## Gap between filled and empty levels and maximum atomic spin moment across point defects in crystals that contain selenium, as calculated

For 6 point defects in crystals that contain selenium, the gap between filled and empty levels and maximum atomic spin moment were calculated with HSE06 in VASP, and the table gathers the results. Before these calculations, the crystal structures were relaxed with r2SCAN.

| crystal | crystal structure | defect | gap between filled and empty levels (eV) | max. spin moment of an atom (μB) |
|---|---|---|---|---|
| SnPb4TeSe4 | R3m | Se-on-Pb antisite (site 3 of 4), cell of 30 atoms | 0.28 | 0.64 |
| Sn2SeO3 | R-3m | As-doped, cell of 24 atoms | 0.69 | 0.33 |
| AlCuSe2 | I-42d | Sn-doped, cell of 32 atoms | 0.00 | 0.00 |
| VAg3Se3S | R3m | Cl-doped, cell of 32 atoms | 0.66 | 1.31 |
| InCuSe2 | I-42d | W-doped, cell of 40 atoms | 0.00 | 0.84 |
| Cd2HgTe2Se | P3m1 | Mn-doped, cell of 24 atoms | 0.32 | 4.45 |

No other crystal in the table reaches the maximum atomic spin moment of Mn-doped Cd2HgTe2Se, 4.45 μB, and none falls below that of Sn-doped AlCuSe2, 0.00 μB. There is no obvious trend linking gap between filled and empty levels to maximum atomic spin moment among these crystals.